Table contents: linear thermal expansion coefficient at 300 K, transverse speed of sound and entropy at 298 K of 9 crystals of three elements, from PBEsol calculations performed with VASP.

\begin{tabular}{lrrr}
\hline
crystal & linear thermal expansion at 300 K (×10⁻⁶/K) & transverse speed of sound (km/s) & entropy at 298 K (J/(K·mol of atoms)) \\
\hline
SnSiO4 (I-4) & 2.88 & 1.973 & 20.4 \\
Al3P2N (Cmc2\_1) & 2.96 & 4.613 & 18.0 \\
GaInN2 (R3m) & 4.45 & 3.265 & 19.8 \\
V2MoB6 (R-3m) & 6.35 & 6.034 & 12.4 \\
TiRu6W (P4/mmm) & 7.82 & 3.411 & 33.6 \\
NiIrSi4 (P4/mmm) & 8.04 & 2.706 & 23.4 \\
AlInS2 (C2/c) & 11.54 & 1.781 & 35.0 \\
Sc2AlIn5 (I4/mmm) & 18.25 & 2.220 & 39.3 \\
Pb4SeS3 (Pm-3m) & 23.08 & 1.997 & 47.0 \\
\hline
\end{tabular}

A larger linear thermal expansion coefficient at 300 K is mostly accompanied by a higher entropy at 298 K. For V2MoB6 and SnSiO4 the trend does not hold: V2MoB6 has the larger linear thermal expansion coefficient at 300 K (6.35 ×10⁻⁶/K, 2.88 ×10⁻⁶/K for SnSiO4), and its entropy at 298 K of 12.4 J/(K·mol of atoms) is lower than the 20.4 J/(K·mol of atoms) of SnSiO4. Among the listed crystals, entropy at 298 K is highest for Pb4SeS3 (47.0 J/(K·mol of atoms)) and lowest for V2MoB6 (12.4 J/(K·mol of atoms)).